## Crystals that contain gallium: calculated band gap and mean nearest-neighbour distance

In this example we consider 10 crystals that contain gallium. For each of them the band gap and mean nearest-neighbour distance were calculated at the MS-PBEl level using VASP 6.6.1, and the results are collected in the following table.

```
crystal     structure  band gap (eV)  mean nearest-neighbour distance (Å)
Ga2O3            R-3c          2.840                               1.9425
ScZnGaO4          R3m          2.571                               1.9854
CaGaAsO        P6_3mc          1.720                               2.1436
V3Ga2WC2         P3m1          0.000                               2.1988
GaCuS2          I-42d          1.012                               2.3076
GaP       zinc blende          1.918                               2.3765
GaCuSe2         I-42d          0.272                               2.4229
Ga2SbP          P-4m2          0.327                               2.4847
GaAuSe2         I-42d          0.000                               2.4960
GaSb      zinc blende          0.000                               2.6721
```

There is a general tendency for the mean nearest-neighbour distance to be smaller where the band gap is larger. The trend does not hold for Ga2SbP and V3Ga2WC2. Although the band gap of Ga2SbP is larger (0.327 eV compared with 0.000 eV), its mean nearest-neighbour distance of 2.4847 Å is larger than the 2.1988 Å of V3Ga2WC2.

A word of caution is in order. Calculations like these do not reveal whether all of these crystals can be made, and some are known only on paper.